# Computed values of lattice parameter a and density for crystals of space group I4_1/a

The table below lists the lattice parameter a and density of 8 crystals of space group I4_1/a, calculated with CHGNet 0.3.0 in the chgnet package. The mean atomic mass is derived from the formula alone and does not come from the calculations.

| crystal | a (Å) | density (g/cm³) | mean atomic mass (u) |
|---|---|---|---|
| Li4HN | 4.870 | 1.216 | 7 |
| SnSiO4 | 4.750 | 5.756 | 35 |
| ZrGeO4 | 4.936 | 5.793 | 38 |
| GeSnO4 | 4.898 | 6.515 | 43 |
| LuVO4 | 5.007 | 6.901 | 48 |
| LaNbO4 | 5.452 | 5.646 | 49 |
| HfGeO4 | 4.887 | 8.248 | 53 |
| LuBiO4 | 5.310 | 9.486 | 75 |

A higher mean atomic mass generally goes together with a larger lattice parameter a in this table. The tendency does not hold for HfGeO4 and ZrGeO4. Although the mean atomic mass of HfGeO4 is higher (53 u, compared with 38 u), its lattice parameter a of 4.887 Å is smaller than the 4.936 Å of ZrGeO4. The lattice parameter a ranges from 4.750 Å for SnSiO4 to 5.452 Å for LaNbO4.